### Calculated elastic constant C12, minimum direct gap, elastic constant C33 and longitudinal speed of sound for crystals that contain silicon

What follows is a table of 11 crystals that contain silicon. The elastic constant C12, minimum direct gap, elastic constant C33 and longitudinal speed of sound in it were calculated at the PBEsol level with VASP.

| crystal | structure | C12 (GPa) | minimum direct gap (eV) | C33 (GPa) | longitudinal speed of sound (km/s) |
|---|---|---|---|---|---|
| ZnSiO3 | R-3c | 134 | 2.7 | 146.63 | 6.393 |
| Si9Sn | I-4 | 49 | 1.1 | 143.46 | 7.442 |
| CdSiP2 | I-42d | 61 | 1.2 | 108.54 | 5.838 |
| AlSiCN | P3m1 | 121 | 4.1 | 429.08 | 11.130 |
| ZnSiN2 | R-3m | 132 | 2.8 | 499.98 | 8.442 |
| Ca2TiSiO6 | P4/mmm | 118 | 2.4 | 385.02 | 9.649 |
| La2MgSiO6 | R-3 | 164 | 4.2 | 352.73 | 6.295 |
| MgSiN2 | R3m | 106 | 1.5 | 353.79 | 9.334 |
| ZnSiAs2 | I-42d | 53 | 1.0 | 113.18 | 5.333 |
| NaLaSi2O6 | P4/mmm | 160 | 3.9 | 298.47 | 8.674 |
| MgSiO3 | R32 | 150 | 5.3 | 457.87 | 10.075 |

The highest longitudinal speed of sound in the table belongs to AlSiCN (11.130 km/s). The lowest belongs to ZnSiAs2 (5.333 km/s). As a rough rule, crystals with a higher elastic constant C33 here also tend to have a higher longitudinal speed of sound, though not in every case.

For ZnSiN2 and Ca2TiSiO6, the elastic constant C33 is 499.98 GPa and 385.02 GPa, and the longitudinal speed of sound is 8.442 km/s and 9.649 km/s. Here the crystal with the higher elastic constant C33 has the lower longitudinal speed of sound, against the tendency. La2MgSiO6 and MgSiN2 have nearly the same elastic constant C33 (352.73 GPa and 353.79 GPa), but their longitudinal speed of sound differs clearly: 6.295 km/s against 9.334 km/s. A word of caution: this kind of calculation says nothing about whether each crystal can actually be made, and some are known only on paper.